Below are SevenNet-l3i5 values of minimum optical phonon frequency, mean nearest-neighbour distance and formation energy for 10 crystals that contain gold, all calculated with SevenNet 0.13.0.

```
crystal   structure  min. optical phonon at Γ (cm⁻¹)  mean nearest-neighbour distance (Å)  formation energy (eV/atom)
In2AuSn2       C222                               26                               2.8984                     -0.1108
InAuSe2        R-3m                              -49                               2.8292                     -0.1722
CuAuPtSn      F-43m                               65                               2.8071                     -0.1338
In3Ni2Au       Cccm                               31                               2.6890                     -0.1584
Li2AuCl3      P-3m1                              -80                               2.6319                     -1.1369
Mn3Zn2Au      P-3m1                               49                               2.6036                      0.0220
In4Ni7Au       P2/m                               18                               2.5972                     -0.0883
AlAuSe2       I-42d                              -35                               2.5010                     -0.4430
Y2AuO4       I4/mmm                             -203                               2.1993                     -2.3576
InAuO         P-42m                             -185                               2.1274                     -0.2554
```

Across the table, a higher minimum optical phonon frequency and a higher formation energy generally occur together. Compared with In4Ni7Au, CuAuPtSn has a higher minimum optical phonon frequency (65 cm⁻¹ versus 18 cm⁻¹) and yet a lower formation energy (-0.1338 eV/atom versus -0.0883 eV/atom). Of all entries, CuAuPtSn has the highest minimum optical phonon frequency, at 65 cm⁻¹, and Y2AuO4 the lowest minimum optical phonon frequency, at -203 cm⁻¹.

Imaginary frequencies appear in the table with a negative sign. A structure with such a mode is not stable in the form computed.